For 12 crystals of four elements, the volume per atom and estimated Vickers hardness were calculated with PBE+D3, using CP2K 2026.2, and the results are collected in the following table.

```
crystal	volume per atom (Å³)	estimated Vickers hardness (GPa)
AlIn3SbAs3 (P3m1)	29.3	3.7
Al3InSb2As2 (Pmm2)	27.8	4.7
AlIn2AsP2 (P3m1)	25.1	4.9
AlInAsP (P3m1)	24.5	5.1
Ga3In2As4P (R3m)	25.1	5.1
Al3GaSb2As2 (Pm)	26.4	5.3
Al2Ga3Sb3P2 (Imm2)	25.8	5.5
Al4Sb2AsP (Pm)	25.6	5.5
Al3SbAsP (P3m1)	24.3	5.8
AlGa2As2P (I-4m2)	22.4	6.7
AlBSbAs (R3m)	21.0	8.3
GaBSbAs (R3m)	20.9	8.6
```

A higher estimated Vickers hardness is, for the most part, accompanied by a smaller volume per atom. Al3GaSb2As2 departs from this trend. Its estimated Vickers hardness is higher than that of AlIn2AsP2 (5.3 GPa against 4.9 GPa), yet its volume per atom is larger (26.4 Å³ against 25.1 Å³). Within this set, the highest estimated Vickers hardness belongs to GaBSbAs (8.6 GPa), while the lowest estimated Vickers hardness is found for AlIn3SbAs3 (3.7 GPa). Of the crystals in the table, 5 contain indium. Their mean estimated Vickers hardness is 4.7 GPa, while that of the remaining crystals is 6.5 GPa.

It should be borne in mind that such calculations cannot show whether every one of these crystals can be synthesised. Some are known only on paper.